# Band gaps in a set of crystals of space group Fm-3m

The following table covers 7 crystals of space group Fm-3m. Their band gaps are not measured values but results of WC calculations that I carried out with PySCF. The geometry of each crystal comes from a prior relaxation with PBEsol. The mean atomic mass is fixed by the formula of each crystal and is therefore not a calculated result.

```
crystal     mean atomic mass (u)  band gap (eV)
Fe3Si                       48.9          0.000
Cs2InAgBr6                  96.8          0.000
K2AgSbCl6                   52.1          1.052
Ru3Si                       82.8          0.000
Cs2InAgCl6                  70.1          0.727
Rb2PdCl6                    54.5          1.239
Cs2PtCl6                    74.8          1.977
```

No clear trend links the band gaps in the table to the mean atomic masses. Of the crystals in the table, 4 contain chlorine. Their mean band gap is 1.249 eV, compared with 0.000 eV for the remaining ones.